Calculated work function and density of states near the Fermi level for films that contain hafnium

Each of the 10 films that contain hafnium in this table has its work function and density of states near the Fermi level given, calculated with revPBE in SIESTA 5.4.2. The crystal structures were relaxed beforehand with PBEsol, a different method from the one used here.

| crystal | crystal structure | film | work function (eV) | DOS within 0.2 eV of the Fermi level (states/eV per atom) |
|---|---|---|---|---|
| HfTi3(100) | Imm2 | 4.5 Å | 2.6 | 1.700 |
| HfWN2(11-20) | P-6m2 | 4.4 Å | 3.5 | 0.785 |
| HfTiN(100) | Cmmm | 3.5 Å | 3.1 | 0.727 |
| Hf3TiN2(010) | Amm2 | 15.0 Å | 3.0 | 0.692 |
| HfTa2O6(100) | I4/mmm | 5.3 Å | 2.6 | 0.611 |
| ZrHfN2(11-20) | P-6m2 | 9.4 Å | 3.1 | 0.500 |
| Hf4CN3(11-20) | R-3m | 8.0 Å | 2.7 | 0.456 |
| ZrHfTiN3(010) | Imm2 | 4.4 Å | 1.7 | 0.448 |
| HfCuGe(001) | I4/mmm | 13.3 Å | 3.0 | 0.418 |
| ZrHfC2(001) | – | 9 Å, Hf at the surface | 3.7 | 0.156 |

The work function ranges from 1.7 eV for ZrHfTiN3(010) up to 3.7 eV for ZrHfC2(001). In this table the density of states near the Fermi level and the work function show no clear relation.